**Calculated Fermi velocity and minimum optical phonon frequency of crystals of space group I4/mmm**

Below are the Fermi velocity and minimum optical phonon frequency of 8 crystals of space group I4/mmm. None of these numbers comes from experiment. They were all calculated in VASP 6.6.1 at the PBE level.

| crystal | mean Fermi velocity (×10⁵ m/s) | min. optical phonon at Γ (cm⁻¹) |
|---|---|---|
| Al3Ni | 6.9 | 121 |
| HfSi2 | 5.4 | 162 |
| LaB2 | 5.3 | 138 |
| SrN2 | 5.0 | 223 |
| WGe2 | 4.6 | 163 |
| MnSi2 | 4.2 | 269 |
| Ni2Pt | 2.8 | 133 |
| NiCuIr2 | 2.7 | 92 |

In this set, MnSi2 has the highest minimum optical phonon frequency: 269 cm⁻¹. NiCuIr2 lies at the other end, with 92 cm⁻¹. Look at the minimum optical phonon frequency and Fermi velocity columns side by side. No clear trend appears in this set. The mean minimum optical phonon frequency is 115 cm⁻¹ for the 3 crystals that contain nickel. It is 191 cm⁻¹ for the others in the table.